Crystals that contain sulfur: minimum direct gap, minimum optical phonon frequency and mean nearest-neighbour distance

Here we look at 10 crystals that contain sulfur. Their minimum direct gap, minimum optical phonon frequency and mean nearest-neighbour distance were calculated with PBE+D3, using GPAW, and are given in the table.

| crystal | minimum direct gap (eV) | min. optical phonon at Γ (cm⁻¹) | mean nearest-neighbour distance (Å) |
|---|---|---|---|
| BaS (NiAs type) | 2.33 | 49.8 | 3.209 |
| Cd2SeS (P3m1) | 0.76 | 35.1 | 2.561 |
| Ga4Te3S (P3m1) | 0.56 | 17.2 | 2.533 |
| Li2S (antifluorite) | 4.44 | 352.2 | 2.437 |
| ZnCdSeS (Pmm2) | 1.00 | 59.3 | 2.429 |
| Al4Se3S (P3m1) | 2.12 | 21.6 | 2.426 |
| CdZnS2 (P-4m2) | 1.47 | 69.8 | 2.391 |
| GaS (P6_3/mmc) | 1.51 | 22.3 | 2.360 |
| ZnS (wurtzite) | 2.23 | 70.2 | 2.330 |
| SiS2 (I-42d) | 3.16 | 122.7 | 2.152 |

In general, the minimum optical phonon frequency and the minimum direct gap go up together, although not in every case. ZnCdSeS and Al4Se3S depart from this pattern. The minimum optical phonon frequency is higher for ZnCdSeS (59.3 cm⁻¹) than for Al4Se3S (21.6 cm⁻¹), yet the minimum direct gap of ZnCdSeS, at 1.00 eV, is smaller than the 2.12 eV found for Al4Se3S.